Crystals of two elements: band gaps

Below you'll find 12 crystals of two elements with their band gaps. These are calculated values. The method was HSEsol, run in VASP. I took structures that had already been relaxed with r2SCAN. Mean atomic mass needs no calculation here. The formula alone gives it.

| crystal | structure | mean atomic mass (u) | band gap (eV) |
|---|---|---|---|
| SnO2 | I4_1/amd | 50.24 | 3.2 |
| RuSb2 | Pnnm | 114.86 | 0.5 |
| FeP2 | Pnnm | 39.26 | 1.6 |
| HfS2 | Fd-3m | 80.87 | 1.3 |
| Ga2Se3 | Cc | 75.27 | 2.0 |
| SiGe | Pmma | 50.36 | 0.9 |
| BN | rock salt | 12.41 | 2.2 |
| SiO2 | rutile | 20.03 | 7.6 |
| CdSe | zinc blende | 95.69 | 1.4 |
| AgBr | rock salt | 93.89 | 1.9 |
| In2S | Pn-3m | 87.23 | 0.0 |
| Ga2O3 | R-3c | 37.49 | 4.5 |

The band gap ranges from 0.0 eV for In2S to 7.6 eV for SiO2. Mean atomic mass and band gap mostly move in opposite directions. Where the mean atomic mass is higher, the band gap is usually smaller. AgBr is one case that doesn't fit. Its mean atomic mass of 93.89 u is higher than the 50.36 u of SiGe. Its band gap of 1.9 eV is larger than the 0.9 eV of SiGe. Ga2Se3 and FeP2 also go against the tendency. With 75.27 u against 39.26 u, Ga2Se3 has the higher mean atomic mass. Its band gap of 2.0 eV is still larger than the 1.6 eV of FeP2.